### A table of electron affinity and minimum direct gap for films with (0001) faces

The table below lists the electron affinity and minimum direct gap of 8 films with (0001) faces, all calculated with SCAN in VASP. All calculations start from crystal structures that PBEsol has already relaxed.

| crystal | crystal structure | film | electron affinity (eV) | minimum direct gap (eV) |
|---|---|---|---|---|
| CaMg2Bi2(0001) | P-3m1 | 22.8 Å | 3.0 | 0.81 |
| Li3Bi(0001) | P6_3/mmc | 4.2 Å | 1.9 | 1.09 |
| Ge3N4(0001) | P6_3/m | 7.7 Å | 5.1 | 1.09 |
| Si3N4(0001) | P6_3/m | 4.4 Å | 4.5 | 1.63 |
| SnO2(0001) | P3_221 | 6.3 Å | 6.4 | 1.85 |
| MgSnO3(0001) | R-3 | 18.8 Å | 3.0 | 3.59 |
| SiO2(0001) | P3_121 | 16.4 Å | 4.4 | 4.40 |
| Al2O3(0001) | – | 9 Å, Al at the surface | 1.4 | 5.62 |

Knowing the electron affinity of a crystal here tells us little about its minimum direct gap. The largest electron affinity belongs to SnO2(0001) (6.4 eV) and the smallest to Al2O3(0001) (1.4 eV).